Calculated density, mean nearest-neighbour distance and minimum direct gap of crystals of space group I4/mmm

Here you'll find 7 crystals of space group I4/mmm. For each, the density, mean nearest-neighbour distance and minimum direct gap were calculated with optB88-vdW in VASP.

```
crystal   density (g/cm³)  mean nearest-neighbour distance (Å)  minimum direct gap (eV)
Ba3Zr2O7              6.0                                 2.27                    3.338
Ba2SnO4               6.5                                 2.24                    2.929
CaC2                  2.3                                 1.69                    2.398
Ba3Sn2O7              6.7                                 2.25                    2.081
Ta2O5                 5.5                                 1.92                    1.705
Ca2ZnN2               3.6                                 2.06                    1.017
Sr2ZnN2               4.7                                 2.12                    0.769
```

Among these, Ba3Sn2O7 has the highest density (6.7 g/cm³) and CaC2 has the lowest density (2.3 g/cm³). On the whole, a higher density goes along with a larger mean nearest-neighbour distance in this table. Ba2SnO4 and Ba3Zr2O7 go against the trend. With 6.5 g/cm³ against 6.0 g/cm³, Ba2SnO4 has the higher density, yet its mean nearest-neighbour distance of 2.24 Å is smaller than the 2.27 Å of Ba3Zr2O7. The mean density is 6.2 g/cm³ across the 4 crystals that contain oxygen, compared with 3.5 g/cm³ across the others.